Computed density of states near the Fermi level, Young's modulus and elastic constant C12 for crystals of space group R3m that contain carbon

This table lists 6 crystals of space group R3m that contain carbon. For each one it gives the density of states near the Fermi level, Young's modulus and elastic constant C12. All values were calculated with PBE in VASP 6.6.1.

| crystal | DOS within 0.2 eV of the Fermi level (states/eV per atom) | Young's modulus (GPa) | C12 (GPa) |
|---|---|---|---|
| Ta3C2 | 0.4 | 346 | 149 |
| WSiC2 | 0.4 | 295 | 127 |
| SiSnC2 | 0.1 | 277 | 79 |
| Si6SnC | 0.1 | 141 | 56 |
| Si3C | 0.2 | 136 | 24 |
| TiVC | 0.9 | 122 | 110 |

Put the Young's modulus next to the elastic constant C12. Mostly, when one goes up, so does the other. The trend isn't perfect. Compare Si6SnC with TiVC. Young's modulus: 141 GPa and 122 GPa. Elastic constant C12: 56 GPa and 110 GPa. So Si6SnC has the higher Young's modulus, but its elastic constant C12 is lower. For the Young's modulus, the two ends are Ta3C2 at 346 GPa and TiVC at 122 GPa.